Using rVV10 within the unnamed code, we calculated the density, volume per atom and band gap of 7 crystals of the CdI2 type. The results are collected in the table. The mean atomic mass is not a computed quantity but follows directly from the chemical formula.

```
crystal  density (g/cm³)  mean atomic mass (u)  volume per atom (Å³)  band gap (eV)
HfTe2              7.662                144.56                 31.33           0.00
HfSe2              7.223                112.14                 25.78           0.42
Te2C               6.657                 89.07                 22.22           0.00
HfS2               5.910                 80.87                 22.72           0.98
SnS2               4.291                 60.94                 23.59           0.99
ZrS2               3.727                 51.78                 23.07           0.81
SiS2               2.736                 30.74                 18.66           1.32
```

The volume per atom generally follows the mean atomic mass, being larger in crystals whose mean atomic mass is higher. One departure from the trend concerns Te2C and SnS2: the mean atomic mass of Te2C is higher (89.07 u versus 60.94 u), yet its volume per atom (22.22 Å³) is smaller than that of SnS2 (23.59 Å³).

For HfS2 22.72 Å³, HfSe2 25.78 Å³, HfTe2 31.33 Å³, the volume per atom increases consistently as the varied element moves down its group. Averaged over the 3 crystals that contain hafnium, the volume per atom is 26.61 Å³. The other crystals average 21.88 Å³. Of all entries, HfTe2 shows the largest volume per atom, 31.33 Å³, whereas the volume per atom of SiS2, 18.66 Å³, is the smallest.